Each row gives elastic constant C11, Young's modulus and transverse speed of sound for one of 16 crystals that contain silicon. The numbers were calculated with MACE-MPA-0, using MACE 0.3.16.

| crystal | structure | C11 (GPa) | Young's modulus (GPa) | transverse speed of sound (km/s) |
|---|---|---|---|---|
| NbSi6C7 | R3m | 390.07 | 319.0 | 5.9 |
| Zr3HfSi4O4 | I4mm | 338.69 | 250.7 | 3.9 |
| ZrTaSiC | P4/mmm | 325.53 | 250.0 | 3.4 |
| Ta2NbSiC2 | P-3m1 | 298.33 | 170.9 | 2.5 |
| V2CoNiSi2 | P-4m2 | 282.22 | 188.1 | 3.6 |
| V6NiSi | Pm-3 | 272.02 | 195.8 | 3.4 |
| ZrTaSiC | R3m | 261.69 | 131.0 | 2.4 |
| MnCd2SiO6 | Fm-3m | 215.11 | 184.2 | 3.3 |
| ZrSiC2 | P3m1 | 205.16 | 79.8 | 2.5 |
| Mn3Si | P6_3/mmc | 200.34 | 88.2 | 2.1 |
| MnFePdSi | F-43m | 189.41 | 132.7 | 2.5 |
| SiGe | P-6m2 | 146.10 | 117.8 | 3.5 |
| Si8SnC | R3m | 124.32 | 81.8 | 3.2 |
| Si3Sn5 | P-43m | 78.23 | 53.5 | 2.0 |
| ZnSiBi2 | P4/mmm | 54.25 | 18.8 | 0.9 |
| NaCdSi | P4/nmm | 53.64 | 37.3 | 2.0 |

Of all entries, NbSi6C7 has the highest transverse speed of sound, 5.9 km/s. ZnSiBi2 has the lowest one, 0.9 km/s. A higher Young's modulus mostly goes with a higher transverse speed of sound here. Ta2NbSiC2 breaks the pattern when set beside SiGe. Its Young's modulus is higher (170.9 GPa against 117.8 GPa). Its transverse speed of sound, however, is lower (2.5 km/s against 3.5 km/s).